### Computed mean nearest-neighbour distance and in-plane Young's modulus for a set of single layers

We report the mean nearest-neighbour distance and in-plane Young's modulus of 18 single layers. Every value results from a calculation with PET-MAD-S 1.6+D3(BJ) in UPET 0.3.1.

| crystal | mean nearest-neighbour distance (Å) | in-plane Young's modulus (N/m) |
|---|---|---|
| GaN | 1.84 | 117.45 |
| ZnGa2O4 | 1.86 | 192.93 |
| WO2 | 2.04 | 232.55 |
| BSb | 2.14 | 92.98 |
| GaClO | 2.26 | 116.73 |
| ZrBrN | 2.34 | 132.23 |
| SiSeS | 2.37 | 92.18 |
| ZnGa2Se4 | 2.40 | 96.06 |
| WS2 | 2.41 | 140.93 |
| PtSnS4 | 2.43 | 77.42 |
| Sb2Se2O | 2.50 | 164.29 |
| Y2Se2O | 2.50 | 189.79 |
| ZrHf2S6 | 2.55 | 72.44 |
| ZrHfSnS6 | 2.56 | 68.44 |
| BiClO | 2.56 | 90.91 |
| SnS2 | 2.57 | 69.33 |
| NaLuAsCl | 2.77 | 48.52 |
| ScBiTeSe2 | 2.84 | 65.61 |

The table spans in-plane Young's modulus values between 48.52 N/m, for NaLuAsCl, and 232.55 N/m, for WO2. A higher in-plane Young's modulus mostly goes with a smaller mean nearest-neighbour distance in this set. Y2Se2O and BSb illustrate a departure: the in-plane Young's modulus is 189.79 N/m for Y2Se2O and 92.98 N/m for BSb, but the mean nearest-neighbour distance of Y2Se2O (2.50 Å) is larger than that of BSb (2.14 Å). GaN and GaClO show that a similar in-plane Young's modulus (117.45 N/m, 116.73 N/m) does not imply a similar mean nearest-neighbour distance (1.84 Å, 2.26 Å).